The values in this table come from r2SCAN calculations in the unnamed code and cover the basal-plane Drude plasma energy, c-axis product of resistivity and mean free path and formation energy of 7 crystals that contain silicon.

| crystal | structure | basal-plane Drude plasma energy (eV) | c-axis product of resistivity and mean free path (×10⁻¹⁶ Ω m²) | formation energy (eV/atom) |
|---|---|---|---|---|
| IrRuSiGe | P4mm | 6.124 | 9.8 | -0.274 |
| NbVSi | P3m1 | 5.275 | 13.6 | 0.035 |
| Zr2Ti2SiGe | P4mm | 3.789 | 19.0 | -0.476 |
| NbRu3Si2 | P4/mmm | 6.790 | 32.2 | -0.565 |
| WSiAs | P4/nmm | 4.696 | 16.8 | -0.051 |
| Ru3Si2 | P-3m1 | 6.582 | 7.5 | -0.350 |
| Ru4SiGe | P4/mmm | 7.116 | 5.9 | 0.055 |

NbRu3Si2 marks the lower end of the formation energy values with -0.565 eV/atom, and Ru4SiGe the upper end with 0.055 eV/atom. Crystals with a higher formation energy mostly have a smaller c-axis product of resistivity and mean free path. Counter to this tendency, the c-axis product of resistivity and mean free path of NbVSi (13.6 ×10⁻¹⁶ Ω m²) is larger than that of Ru3Si2 (7.5 ×10⁻¹⁶ Ω m²), even though the formation energy of NbVSi is higher (0.035 eV/atom vs -0.350 eV/atom).